Using the unnamed code at the DD-RSH-CAM level, the minimum direct gaps were worked out for 8 crystals of space group C2/m, as the table shows. The calculations started from structures that had already been relaxed with r2SCAN. No calculation was needed for the mean atomic mass, which followed from each formula.

```
crystal     mean atomic mass (u)  minimum direct gap (eV)
Sc2Ge2O7                   31.56                    8.136
NbAlO4                     30.65                    6.950
LuNbO4                     55.31                    6.918
NbGaO4                     37.77                    6.829
NbInO4                     45.29                    6.820
ZnCd2C3N6                  34.19                    4.687
Ba2TaBiO6                  76.06                    4.288
Sr2Sb2S3O2                 60.77                    1.842
```

Crystals with a higher mean atomic mass mostly had a smaller minimum direct gap. Not every pair followed this tendency. LuNbO4 had the higher mean atomic mass (55.31 u against 34.19 u for ZnCd2C3N6), yet its minimum direct gap was larger: 6.918 eV against 4.687 eV. The series NbAlO4 6.950 eV, NbGaO4 6.829 eV, NbInO4 6.820 eV replaced one element by the next one down its group, and the minimum direct gap dropped with each step.